The table below lists the defect formation energy, density of states near the Fermi level and outward shift of the neighbours of 8 point defects in crystals that contain germanium, all calculated with PBE in the unnamed plane-wave code.

```
crystal     crystal structure                                             defect  defect formation energy (eV)  DOS within 0.4 eV of the Fermi level (states/eV per atom)  mean outward shift of neighbours (Å)
Si2GeC                 Pmn2_1         Si vacancy (4-fold site), cell of 31 atoms                        -0.874                                                        0.1                                 0.246
ZrTiSi2Ge2               F222                Zr-on-Ge antisite, cell of 36 atoms                         0.875                                                        0.4                                 0.051
Ti3TaSi3Ge               Pmm2  Si-on-Ti antisite (site 3 of 3), cell of 32 atoms                         1.408                                                        0.6                                 0.035
Na2Au2GePb                 Cm         Na vacancy (site 2 of 2), cell of 23 atoms                         1.245                                                        0.3                                -0.024
LaIrGe3                  I4mm  Ir-on-Ge antisite (4-fold site), cell of 25 atoms                         0.902                                                        0.4                                -0.043
PdPtGe2                Pmn2_1                       Pt vacancy, cell of 31 atoms                         1.462                                                        0.3                                -0.066
TaW3Si7Ge                  Cm          W vacancy (site 1 of 3), cell of 35 atoms                         3.372                                                        0.2                                -0.072
Ta5Ge3                 I4/mcm         Ta vacancy (4-fold site), cell of 31 atoms                         1.383                                                        0.4                                -0.263
```

At one end of the range sits the Si vacancy in Si2GeC, whose outward shift of the neighbours is 0.246 Å, and at the other end sits the Ta vacancy in Ta5Ge3, with -0.263 Å. On the whole, crystals with a higher defect formation energy tend to have a smaller outward shift of the neighbours, although the trend is not without exceptions. A counterexample is the Si-on-Ti antisite in Ti3TaSi3Ge, whose defect formation energy (1.408 eV) is higher than that of the Ir-on-Ge antisite in LaIrGe3 (0.902 eV) but whose outward shift of the neighbours (0.035 Å) is larger than the value for the Ir-on-Ge antisite in LaIrGe3 (-0.043 Å). A similar defect formation energy, 1.408 eV for the Si-on-Ti antisite in Ti3TaSi3Ge and 1.383 eV for the Ta vacancy in Ta5Ge3, does not mean a similar outward shift of the neighbours here: the values are 0.035 Å and -0.263 Å.